This table lists the maximum atomic spin moment and density of states near the Fermi level of 15 films that contain iron. All values were calculated with PBE in FLEUR. Keep in mind where the structures come from. They were relaxed earlier with PBEsol.

```
crystal,crystal structure,film,max. spin moment of an atom (μB),DOS within 0.2 eV of the Fermi level (states/eV per atom)
Hf2Fe3Co5(110),–,"10 Å, Hf at the surface",2.77,0.7
FeNi(101),P4/mmm,12.1 Å,2.78,0.8
GaFe3(0001),P6_3/mmc,8.2 Å,2.46,0.8
FePd(110),P4/mmm,9.4 Å,3.13,0.9
FePt(110),P4/mmm,9.5 Å,3.10,0.9
Fe3Si(110),Fm-3m,7.8 Å,2.60,0.9
AlFe(110),CsCl type,8.0 Å,2.03,0.9
Fe3Ge(111),Cu3Au type,4.2 Å,2.33,1.1
Fe3Ni2Mo3(111),–,"8 Å, Mo at the surface",1.56,1.1
AlFe3(111),Cu3Au type,4.2 Å,2.43,1.1
Fe3Co5Mo2(110),–,"10 Å, Mo at the surface",2.72,1.1
Fe2Co3W(010),–,"12 Å, W at the surface",2.61,1.2
Fe3Ni2(0001),R-3m,8.1 Å,3.00,1.2
Fe3Pt(111),Cu3Au type,6.4 Å,2.84,1.3
FePdRh2(110),–,"8 Å, Fe at the surface",3.21,1.3
```

- In this table, knowing the maximum atomic spin moment of a crystal tells you little about its density of states near the Fermi level. The two are not clearly linked.
- Take GaFe3(0001) and AlFe3(111). By maximum atomic spin moment they are almost twins, at 2.46 μB and 2.43 μB. By density of states near the Fermi level they differ clearly, at 0.8 states/eV per atom and 1.1 states/eV per atom.
- Which crystal has the largest maximum atomic spin moment? It is FePdRh2(110), at 3.21 μB. The smallest belongs to Fe3Ni2Mo3(111), at 1.56 μB.